Results for crystals of space group R-3m: density and volume per atom

The table below lists the density and volume per atom of 9 crystals of space group R-3m, which we calculate with LDA in CP2K 2026.2. The column for mean atomic mass comes from the formula alone and not from the calculations.

```
crystal     density (g/cm³)  mean atomic mass (u)  volume per atom (Å³)
AlP                    2.34                  29.0                 20.52
GaInSb2                7.16                 107.0                 24.82
AgBiS2                 7.58                  95.2                 20.85
PbBi2Te4               8.19                 162.2                 32.88
CuBiSe2                8.43                 107.6                 21.20
AgSbSe2                7.19                  96.9                 22.39
NaTlSe2                6.58                  96.3                 24.31
Sc2Al2InN5             5.42                  32.9                 10.07
GeSnSb4Te8             6.61                 121.4                 30.47
```

CuBiSe2 has the highest density in the table, 8.43 g/cm³, and AlP has the lowest, 2.34 g/cm³. The table shows a general tendency for the density to increase along with the mean atomic mass, although not in every case. GeSnSb4Te8 and AgBiS2 go against this tendency: GeSnSb4Te8 has the higher mean atomic mass (121.4 u against 95.2 u), yet its density is lower (6.61 g/cm³ against 7.58 g/cm³). What makes GeSnSb4Te8 less dense than AgBiS2 is the space its atoms occupy, 30.47 Å³ per atom against 20.85 Å³. This more than compensates for their higher mean mass. The 3 crystals that contain bismuth have a mean density of 8.07 g/cm³, the others a mean of 5.88 g/cm³.